For 9 crystals that contain selenium, the band gaps were calculated with PBEsol using Quantum ESPRESSO 7.5, and the results are collected in the table below. Note the mean atomic mass column: it comes straight from the formula rather than from the calculations.

```
crystal	structure	mean atomic mass (u)	band gap (eV)
MgHg3Se2S2	R3m	106.0	0.00
Zr4CuAuSe8	F-43m	89.8	0.00
Ba2ZrTiSe6	P-3m1	88.8	0.00
Mg2Pb3SeS4	R3m	87.7	0.23
Mg3HgTe2SeS	P3m1	80.0	0.49
Zn2HgSeS2	Imm2	79.1	0.51
Mg3Hg3SeS5	P3m1	76.2	0.00
MgCdSe2	R-3m	73.7	0.54
Be4CdSe5	I-4m2	54.3	2.22
```

As the band gap becomes larger, the mean atomic mass mostly becomes lower, with some exceptions. The trend does not hold everywhere. Compare Mg2Pb3SeS4 and Mg3Hg3SeS5, with a band gap of 0.23 eV and 0.00 eV respectively. Although Mg2Pb3SeS4 has the larger band gap, its mean atomic mass of 87.7 u is higher than the 76.2 u found for Mg3Hg3SeS5.